## Crystals of space group P-43m that contain tin: lattice parameter a and elastic constant C11

I calculated the lattice parameter a and elastic constant C11 of 12 crystals of space group P-43m that contain tin with PBEsol, using GPAW 26.7.0, and collected the results in the table below.

| crystal | a (Å) | C11 (GPa) |
|---|---|---|
| Si3SnC4 | 4.527 | 332 |
| Sn5C3 | 5.423 | 130 |
| Si3Ge4Sn | 5.690 | 120 |
| Si5Sn3 | 5.848 | 110 |
| Ge7Sn | 5.797 | 104 |
| Ge5Sn3 | 6.006 | 88 |
| Si3Sn5 | 6.123 | 86 |
| SiSn7 | 6.387 | 70 |
| Tl4SnS4 | 6.341 | 40 |
| K4SnS4 | 6.438 | 35 |
| Rb4SnS4 | 6.672 | 31 |
| Cs4SnS4 | 6.924 | 27 |

The elastic constant C11 is highest for Si3SnC4, at 332 GPa, and lowest for Cs4SnS4, at 27 GPa. I see a tendency for crystals with a higher elastic constant C11 to have a smaller lattice parameter a, with some exceptions. Compare Si5Sn3 with Ge7Sn. With 110 GPa against 104 GPa, Si5Sn3 has a higher elastic constant C11, yet its lattice parameter a of 5.848 Å is larger than the 5.797 Å of Ge7Sn. I see a steady fall of the elastic constant C11 along K4SnS4 35 GPa, Rb4SnS4 31 GPa, Cs4SnS4 27 GPa, where a single element moves down a group. For the 4 crystals that contain sulfur, the elastic constant C11 averages 33 GPa, against 130 GPa for the remaining ones.